## Table of elastic constant C44, longitudinal speed of sound and maximum zone-centre phonon frequency without LO shift for crystals that contain gallium

In the following table, 12 crystals that contain gallium are compared by their elastic constant C44, longitudinal speed of sound and maximum zone-centre phonon frequency without LO shift, as calculated with SevenNet-0+D3(BJ) in SevenNet. Calculations of this kind do not show whether all of these crystals can be made, and some of them exist only on paper.

| crystal | C44 (GPa) | longitudinal speed of sound (km/s) | max. phonon at Γ, no LO shift (cm⁻¹) |
|---|---|---|---|
| MgGa4CdO8 (F-43m) | 84 | 6.5 | 740.7 |
| GaInCu2O4 (P-3m1) | 11 | 5.4 | 738.8 |
| AlGaIn2O6 (P-6m2) | 88 | 6.7 | 691.5 |
| MgZnGa4O8 (F-43m) | 96 | 6.8 | 677.9 |
| AlGa2InO6 (P-3m1) | 92 | 6.9 | 672.2 |
| AlGaIn2O6 (R-3) | 67 | 6.2 | 655.0 |
| Al4GaSb2P3 (R3m) | 15 | 5.1 | 442.7 |
| AlGa3In2P6 (P3m1) | 23 | 5.2 | 400.2 |
| AlGa4P5 (R3m) | 24 | 5.5 | 391.9 |
| Al2GaInS6 (R3) | 29 | 5.8 | 375.0 |
| AlGa4As4P (R3m) | 26 | 4.8 | 346.7 |
| AlGa3Sb2As2 (P3m1) | 16 | 4.0 | 291.0 |

Across the table, the longitudinal speed of sound is usually higher where the elastic constant C44 is higher. The tendency does not hold for AlGa4As4P and GaInCu2O4: AlGa4As4P has the higher elastic constant C44 of the two, 26 GPa against 11 GPa, but its longitudinal speed of sound, 4.8 km/s, is lower than that of GaInCu2O4, 5.4 km/s. Averaged over the 6 crystals that contain oxygen, the longitudinal speed of sound is 6.4 km/s. The remaining crystals give a mean of 5.1 km/s.